## Films with (11-20) faces: electron affinity, ionisation energy and band gap

The table lists electron affinity, ionisation energy and band gap for 10 films with (11-20) faces. All values are calculated with PBE+D3 in SIESTA 5.4.2. The structures used had been relaxed with PBEsol.

| crystal | crystal structure | film | electron affinity (eV) | ionisation energy (eV) | band gap (eV) |
|---|---|---|---|---|---|
| In5BiSb4(11-20) | R3m | 7.0 Å | 4.2 | 4.341 | 0.16 |
| Hg2TeSe(11-20) | R3m | 6.7 Å | 3.8 | 4.962 | 1.14 |
| ZnCdNCl(11-20) | R3m | 6.9 Å | 3.5 | 4.729 | 1.21 |
| GaInP2(11-20) | P3m1 | 8.0 Å | 3.6 | 5.341 | 1.73 |
| MgZn2CdO4(11-20) | P3m1 | 5.0 Å | 3.7 | 5.503 | 1.76 |
| AlInO3(11-20) | R3c | 10.3 Å | 4.7 | 6.596 | 1.90 |
| GaAlAs2(11-20) | P3m1 | 4.0 Å | 3.6 | 5.510 | 1.96 |
| Cd5Te4S(11-20) | R3m | 4.5 Å | 3.1 | 5.363 | 2.31 |
| LaAlO3(11-20) | R-3c | 10.7 Å | 2.4 | 6.166 | 3.75 |
| SrClF(11-20) | P6_3/mmc | 8.2 Å | 0.7 | 6.370 | 5.63 |

Mostly, a crystal with a higher ionisation energy also has a larger band gap. AlInO3(11-20) and Cd5Te4S(11-20) go against this. AlInO3(11-20) has the higher ionisation energy (6.596 eV against 5.363 eV) but a smaller band gap (1.90 eV against 2.31 eV). SrClF(11-20) has the largest band gap (5.63 eV), and In5BiSb4(11-20) has the smallest band gap (0.16 eV).